## Crystals that contain hafnium: band gap, volume per atom and maximum zone-centre phonon frequency without LO shift

The 15 crystals that contain hafnium in this table are compared by band gap, volume per atom and maximum zone-centre phonon frequency without LO shift. The calculations used PBEsol and were run in VASP 6.6.1.

| crystal | structure | band gap (eV) | volume per atom (Å³) | max. phonon at Γ, no LO shift (cm⁻¹) |
|---|---|---|---|---|
| HfSi3O8 | Cmmm | 3.27 | 8.97 | 913.88 |
| HfGeO4 | P4/mmm | 0.00 | 9.94 | 685.01 |
| HfTiO4 | P-4m2 | 2.37 | 10.24 | 700.76 |
| HfWC2 | P4/mmm | 0.00 | 11.06 | 696.84 |
| HfTiO4 | P2_1/c | 2.15 | 11.32 | 800.23 |
| ZrHfC2 | P-6m2 | 0.00 | 12.44 | 636.81 |
| HfTiN | Pmn2_1 | 0.00 | 13.55 | 603.12 |
| BaSrHf2O6 | R3m | 3.62 | 14.01 | 845.93 |
| HfCoSi | half-Heusler | 0.00 | 15.58 | 271.26 |
| HfPdSi | Pnma | 0.00 | 15.73 | 368.96 |
| HfAlPd2 | Heusler | 0.00 | 15.98 | 241.53 |
| HfSi | Cmmm | 0.00 | 16.94 | 318.55 |
| HfW | CsCl type | 0.00 | 17.87 | 160.23 |
| Mg2Hf | cubic Laves | 0.00 | 20.99 | 446.63 |
| SrHfSb2S2 | P4mm | 0.00 | 23.58 | 283.61 |

Of the crystals listed, HfSi3O8 has the highest maximum zone-centre phonon frequency without LO shift, 913.88 cm⁻¹, and HfW has the lowest, 160.23 cm⁻¹. Sorted by maximum zone-centre phonon frequency without LO shift, the crystals fall roughly into the reverse order by volume per atom. A higher maximum zone-centre phonon frequency without LO shift usually comes with a smaller volume per atom. The tendency does not hold for BaSrHf2O6 and HfGeO4. The maximum zone-centre phonon frequency without LO shift of BaSrHf2O6, 845.93 cm⁻¹, is higher than that of HfGeO4, 685.01 cm⁻¹, but its volume per atom, 14.01 Å³, is larger than the 9.94 Å³ of HfGeO4. The mean maximum zone-centre phonon frequency without LO shift is 789.16 cm⁻¹ for the 5 crystals that contain oxygen and 402.75 cm⁻¹ for all others.